# Calculated substitution energy, distance to the site's neighbours, maximum gap near the Fermi level and change in volume per atom for carbon-doped crystals that contain nitrogen

For 8 carbon-doped crystals that contain nitrogen, the table gives the substitution energy, distance to the site's neighbours, maximum gap near the Fermi level and change in volume per atom as calculated with PBEsol in VASP 6.6.1.

| crystal | crystal structure | defect | substitution energy (eV) | mean distance to neighbours (Å) | max. gap near the Fermi level (eV) | change in volume (%) |
|---|---|---|---|---|---|---|
| Zr3Ge3N8 | R-3m | C-doped, cell of 28 atoms | 3.482 | 2.1228 | 0.960 | 1.0 |
| Ga4As2PN | I-4 | C-doped, cell of 32 atoms | 2.169 | 1.9864 | 0.446 | 0.4 |
| Zn4Si3GeN8 | P1 | C-doped, cell of 32 atoms | 3.905 | 1.8272 | 2.285 | 0.9 |
| BN | wurtzite | C-doped, cell of 36 atoms | 4.652 | 1.5802 | 4.473 | 0.8 |
| YScAl2N4 | R-3m | C-doped, cell of 32 atoms | 4.232 | 2.2354 | 0.327 | 0.8 |
| Mg4HfN4 | P-43m | C-doped, cell of 36 atoms | 4.268 | 2.2146 | 1.612 | 1.1 |
| MgSiN2 | Pna2_1 | C-doped, cell of 32 atoms | 4.429 | 1.8302 | 3.052 | 1.3 |
| BaSrBrN | R3m | C-doped, cell of 28 atoms | 3.831 | 2.7850 | 0.605 | 1.4 |

The maximum gap near the Fermi level ranges from 0.327 eV for C-doped YScAl2N4 to 4.473 eV for C-doped BN. On the whole, the crystals with the larger maximum gap near the Fermi level have the smaller distance to the site's neighbours. C-doped Mg4HfN4 and C-doped Ga4As2PN break the tendency. The maximum gap near the Fermi level is larger for C-doped Mg4HfN4 (1.612 eV, against 0.446 eV), while the distance to the site's neighbours is larger for C-doped Mg4HfN4 (2.2146 Å, against 1.9864 Å). The defects are neutral, and their energies refer to atoms exchanged with the pure elements.